Crystals that contain iridium compared by volume per atom, basal-plane product of resistivity and mean free path and density of states near the Fermi level

The table lists the volume per atom, basal-plane product of resistivity and mean free path and density of states near the Fermi level of 12 crystals that contain iridium, calculated with PBEsol in Quantum ESPRESSO.

| crystal | structure | volume per atom (Å³) | basal-plane product of resistivity and mean free path (×10⁻¹⁶ Ω m²) | DOS within 0.2 eV of the Fermi level (states/eV per atom) |
|---|---|---|---|---|
| CuPtIrRu | P3m1 | 13.64 | 5.251 | 1.0 |
| LiIr | WC type | 13.13 | 5.273 | 0.6 |
| NbIr | P4/mmm | 15.53 | 5.557 | 0.8 |
| IrRuSiGe | P4mm | 13.37 | 10.328 | 0.5 |
| IrO2 | rutile | 10.55 | 10.596 | 0.5 |
| Al3NiIrRu | P4mm | 12.77 | 12.500 | 0.3 |
| AlCoIrW | P4mm | 13.01 | 13.861 | 0.4 |
| Al3CuIr | P3m1 | 15.15 | 13.877 | 0.2 |
| CaIrSi3 | I4mm | 17.08 | 17.187 | 0.4 |
| ScIrSi3 | I4mm | 16.03 | 18.618 | 0.3 |
| LaIrSi3 | I4mm | 17.77 | 18.803 | 0.3 |
| YIr2Si2 | I4/mmm | 16.15 | 20.258 | 0.3 |

In most pairs of crystals, the one with the larger basal-plane product of resistivity and mean free path has the lower density of states near the Fermi level. CaIrSi3 breaks the pattern relative to Al3NiIrRu. Its basal-plane product of resistivity and mean free path is larger (17.187 ×10⁻¹⁶ Ω m² against 12.500 ×10⁻¹⁶ Ω m²), and still its density of states near the Fermi level is higher (0.4 states/eV per atom against 0.3 states/eV per atom).

Nearly equal basal-plane products of resistivity and mean free path, 5.251 ×10⁻¹⁶ Ω m² for CuPtIrRu and 5.273 ×10⁻¹⁶ Ω m² for LiIr, come with densities of states near the Fermi level that differ clearly, 1.0 states/eV per atom and 0.6 states/eV per atom. YIr2Si2 has the largest basal-plane product of resistivity and mean free path in the table, 20.258 ×10⁻¹⁶ Ω m², and CuPtIrRu the smallest, 5.251 ×10⁻¹⁶ Ω m². Of the crystals, 5 contain silicon. Their mean basal-plane product of resistivity and mean free path is 17.039 ×10⁻¹⁶ Ω m², compared with 9.559 ×10⁻¹⁶ Ω m² for the rest. Such calculations leave open whether all these crystals can be made, and several of them exist only as calculated structures.